# Crystals of space group P4/mmm: elastic constant C33, elastic constant C12 and formation energy

Listed here are 6 crystals of space group P4/mmm with their elastic constant C33, elastic constant C12 and formation energy, all calculated with vdW-DF-cx using SIESTA.

```json
[
  {"crystal": "Sc2AlGaN4", "C33 (GPa)": 359.1, "C12 (GPa)": 63.60, "formation energy (eV/atom)": -1.567},
  {"crystal": "RbSr3AsSe2", "C33 (GPa)": 102.4, "C12 (GPa)": 5.41, "formation energy (eV/atom)": -1.441},
  {"crystal": "Li2SnPb", "C33 (GPa)": 48.0, "C12 (GPa)": 17.72, "formation energy (eV/atom)": -0.322},
  {"crystal": "KLaSn2O6", "C33 (GPa)": 290.1, "C12 (GPa)": 69.31, "formation energy (eV/atom)": -2.356},
  {"crystal": "Sc2AlInN4", "C33 (GPa)": 326.0, "C12 (GPa)": 68.09, "formation energy (eV/atom)": -1.478},
  {"crystal": "YPbPTe", "C33 (GPa)": 161.7, "C12 (GPa)": 63.54, "formation energy (eV/atom)": -0.784}
]
```

The formation energies and elastic constants C12 broadly run in opposite directions: crystals with a higher formation energy mostly show a lower elastic constant C12. Li2SnPb is an exception: its formation energy is higher than that of RbSr3AsSe2 (−0.322 eV/atom against −1.441 eV/atom), yet its elastic constant C12 is higher (17.72 GPa against 5.41 GPa). At 69.31 GPa, the elastic constant C12 of KLaSn2O6 is the highest in the table. The elastic constant C12 of RbSr3AsSe2, at 5.41 GPa, is the lowest.

Whether every crystal listed here can actually be made is not established by these calculations. Some are known only on paper.